Minimum direct gap and refractive index at 193 nm of crystals that contain niobium from calculation

The following table summarizes the minimum direct gap and refractive index at 193 nm calculated for 11 crystals that contain niobium, where every calculation used PBEsol in VASP 6.6.1.

<table>
<tr><th>crystal</th><th>structure</th><th>minimum direct gap (eV)</th><th>refractive index at 193 nm</th></tr>
<tr><td>Li3NbO4</td><td>I-43m</td><td>3.95</td><td>1.76</td></tr>
<tr><td>Y2TaNbO8</td><td>P2</td><td>3.81</td><td>2.49</td></tr>
<tr><td>Sc2TaNbO8</td><td>P2</td><td>3.69</td><td>1.94</td></tr>
<tr><td>TaNbAl2O8</td><td>P2</td><td>3.58</td><td>1.77</td></tr>
<tr><td>Lu2NbVO8</td><td>C2</td><td>2.61</td><td>2.35</td></tr>
<tr><td>LiNbO3</td><td>P4mm</td><td>2.60</td><td>1.19</td></tr>
<tr><td>NaNbO3</td><td>P4mm</td><td>2.57</td><td>1.10</td></tr>
<tr><td>Rb2KNb3O9</td><td>P3m1</td><td>2.51</td><td>1.58</td></tr>
<tr><td>NbTlF8</td><td>Amm2</td><td>2.17</td><td>1.75</td></tr>
<tr><td>Nb2MoO8</td><td>Cmm2</td><td>1.71</td><td>1.54</td></tr>
<tr><td>AgNbO3</td><td>P4mm</td><td>1.63</td><td>1.51</td></tr>
</table>

In general, a higher refractive index at 193 nm goes along with a larger minimum direct gap in this set. For Lu2NbVO8 and Li3NbO4 the tendency does not hold. With 2.35, the refractive index at 193 nm of Lu2NbVO8 is higher than the 1.76 of Li3NbO4, yet its minimum direct gap, 2.61 eV, is smaller than 3.95 eV. The highest refractive index at 193 nm in the table is found for Y2TaNbO8, at 2.49, and the lowest for NaNbO3, at 1.10.